**Crystals of space group Pmc2_1: density and mean nearest-neighbour distance**

Calculation setup: PBEsol, code unnamed. The table gives density and mean nearest-neighbour distance for 11 crystals of space group Pmc2_1. The mean atomic mass is not a calculated result. It follows directly from the formula.

```
crystal  density (g/cm³)  mean atomic mass (u)  mean nearest-neighbour distance (Å)
ZrSiO4               3.0                  30.6                                 1.75
CoCuSi2              6.1                  44.7                                 2.28
Zn2SO                4.9                  44.7                                 2.06
LaNbO4               6.0                  49.3                                 2.03
Nb3BC                8.4                  60.3                                 2.17
In2PN                5.7                  68.7                                 2.27
GaInAsP              5.0                  72.6                                 2.43
AlInAs2              4.8                  72.9                                 2.50
ZrHfSi2              8.0                  81.5                                 2.58
HfPdSi2              8.9                  85.3                                 2.50
Ta2SiC              12.2                 100.5                                 2.23
```

Crystals with a higher mean atomic mass tend to have a larger mean nearest-neighbour distance as well, though not without exceptions. Ta2SiC and GaInAsP do not fit the tendency. The mean atomic mass of Ta2SiC is higher (100.5 u against 72.6 u), while its mean nearest-neighbour distance is smaller (2.23 Å against 2.43 Å). Another case of this kind concerns Nb3BC and CoCuSi2. Of the two, Nb3BC has the higher mean atomic mass, 60.3 u as opposed to 44.7 u, whereas its mean nearest-neighbour distance is smaller: 2.17 Å against 2.28 Å for CoCuSi2. The mean nearest-neighbour distance of ZrHfSi2 is the largest in the set (2.58 Å), and that of ZrSiO4 is the smallest (1.75 Å).